This table gives calculated values of the surface energy and band gap for 9 films that contain selenium, with every calculation done in FLEUR at the PBEsol level.

| crystal | crystal structure | film | surface energy (J/m²) | band gap (eV) |
|---|---|---|---|---|
| Li2Se(111) | antifluorite | 10.3 Å | 0.336 | 3.2 |
| CdSe(110) | zinc blende | 10.8 Å | 0.344 | 1.2 |
| Sn2TeSe(11-20) | R-3m | 4.3 Å | 0.250 | 1.1 |
| Pb2SeS(100) | P4/nmm | 8.6 Å | 0.332 | 1.0 |
| Sn2SeS(11-20) | R-3m | 8.3 Å | 0.274 | 0.7 |
| SnSe(110) | rock salt | 10.5 Å | 0.469 | 0.0 |
| TiCrSe2(11-20) | P-3m1 | 7.1 Å | 0.744 | 0.0 |
| ZrSiSe(101) | P4/nmm | 13.2 Å | 1.582 | 0.0 |
| ScSe(001) | rock salt | 13.5 Å | 0.448 | 0.0 |

At 1.582 J/m², the surface energy of ZrSiSe(101) is the highest in the table, whereas Sn2TeSe(11-20) has the lowest surface energy, with 0.250 J/m². Crystals with a larger band gap tend to have a lower surface energy, although this is a general tendency and not a strict rule. One exception can be seen when comparing CdSe(110) with Sn2SeS(11-20). Although CdSe(110) has the larger band gap (1.2 eV against 0.7 eV), its surface energy of 0.344 J/m² is higher than that of Sn2SeS(11-20), which is 0.274 J/m².